Using PET-OMat-S in UPET, we calculated the volume per atom and shear modulus of 15 crystals that contain germanium, and the results are collected in the table below.

| crystal | volume per atom (Å³) | shear modulus (GPa) |
|---|---|---|
| Si4GeSn2C5 (Pm) | 13.8 | 100.7 |
| Ni2PdPtSi3Ge (Pm) | 14.0 | 62.9 |
| MnFeGe4 (I422) | 14.7 | 69.8 |
| Co2Pt2SiGe3 (Pm) | 14.7 | 69.2 |
| PtIr3Si3Ge (Pm) | 15.1 | 80.5 |
| MgNi2AgGe2 (Pmn2_1) | 15.3 | 20.4 |
| HfTi5Ge4 (P4/m) | 16.7 | 85.2 |
| Li2Ga2SiGe (P-4m2) | 17.4 | 40.9 |
| NbGe2B (P3m1) | 17.4 | 32.1 |
| HfNbGe2 (R-3m) | 19.1 | 38.1 |
| Ge8Te4SeS3 (R-3m) | 23.9 | 28.4 |
| NaGe2 (CdI2 type) | 24.6 | 12.1 |
| Ge2Sn2TeSe3 (Pmmm) | 26.6 | 25.6 |
| HfGe2Sn (R3m) | 29.6 | 8.8 |
| ZnAu2GeTe4 (I-4) | 31.0 | 17.6 |

ZnAu2GeTe4 has the largest volume per atom in the table, 31.0 Å³, and Si4GeSn2C5 the smallest volume per atom, 13.8 Å³. As a loose trend, the volume per atom is smaller in those crystals whose shear modulus is higher. One pair that breaks the pattern is HfTi5Ge4 and Ni2PdPtSi3Ge. Although HfTi5Ge4 has a higher shear modulus (85.2 GPa, compared with 62.9 GPa for Ni2PdPtSi3Ge), its volume per atom is larger (16.7 Å³, compared with 14.0 Å³). HfNbGe2 and MgNi2AgGe2 break the pattern too: HfNbGe2 has the higher shear modulus (38.1 GPa against 20.4 GPa), yet its volume per atom, at 19.1 Å³, is larger than that of MgNi2AgGe2 (15.3 Å³). The 3 crystals that contain tellurium have a mean volume per atom of 27.2 Å³, against 17.7 Å³ for the rest.